Here are 7 crystals of space group Cm together with their net spin moment per atom, degree of spin polarisation near the Fermi level and density of states near the Fermi level. These values are calculated, not measured: the method is PBEsol, and the program is VASP.

```
crystal     net moment per atom (μB)  degree of spin polarisation (%)  DOS within 0.2 eV of the Fermi level (states/eV per atom)
Co4Ni2Ru                        1.03                             28.8                                                        1.3
Co2Ni3Cu2                       0.67                             68.5                                                        1.1
Fe4CoNiPt2                      1.70                             41.5                                                        0.9
FeCo                            2.16                             61.2                                                        0.8
Fe3Cu3Se4                       0.61                             34.4                                                        0.7
CrW2MoN4                        0.16                             16.5                                                        0.6
Al4Co2Pt                        0.05                             15.9                                                        0.5
```

In most rows, the density of states near the Fermi level is higher when the net spin moment per atom is larger. This is a tendency rather than a strict rule. Compare FeCo and Co4Ni2Ru. FeCo has the larger net spin moment per atom, 2.16 μB against 1.03 μB. But its density of states near the Fermi level, 0.8 states/eV per atom, is lower than the 1.3 states/eV per atom of Co4Ni2Ru. Among the crystals, 3 contain nickel. Their density of states near the Fermi level averages 1.1 states/eV per atom, and that of the other crystals averages 0.7 states/eV per atom.